The table below lists the mean nearest-neighbour distance and band gap of 12 crystals of 5 elements, as calculated with PBEsol in VASP.

| crystal | mean nearest-neighbour distance (Å) | band gap (eV) |
|---|---|---|
| CdHg3Pb2Te4Se2 (Cm) | 2.7573 | 0.536 |
| RbGa4Tl3Te4Se4 (C222) | 2.7169 | 0.746 |
| AgAuHg2Te2I2 (Pmc2_1) | 2.7147 | 0.577 |
| La2Zn3NiPd3Ge3 (P3m1) | 2.6584 | 0.000 |
| Mg2Zn3CdTe2Se4 (Cm) | 2.5216 | 0.732 |
| AlGaIn2As2P2 (C2) | 2.4440 | 0.795 |
| KLaZrSnO6 (P-42c) | 2.1745 | 3.097 |
| KLaHfRuO6 (F-43m) | 2.1338 | 0.000 |
| Lu4ScAl2GaO12 (R3) | 1.9953 | 3.825 |
| ZrSiGeSnO8 (P-1) | 1.8590 | 2.354 |
| ZrHf2Si2GeN8 (C2) | 1.8087 | 1.702 |
| Na2Ga2SiGe3O12 (P1) | 1.7991 | 3.164 |

The band gap and the mean nearest-neighbour distance tend to move in opposite directions: where the band gap is larger, the mean nearest-neighbour distance is mostly smaller. An exception is RbGa4Tl3Te4Se4 compared with KLaHfRuO6: its band gap is larger, 0.746 eV against 0.000 eV, yet its mean nearest-neighbour distance, 2.7169 Å, is larger than the 2.1338 Å of KLaHfRuO6. The mean nearest-neighbour distance ranges from 1.7991 Å for Na2Ga2SiGe3O12 to 2.7573 Å for CdHg3Pb2Te4Se2.

It is generally the case that PBEsol gives band gaps smaller than those measured.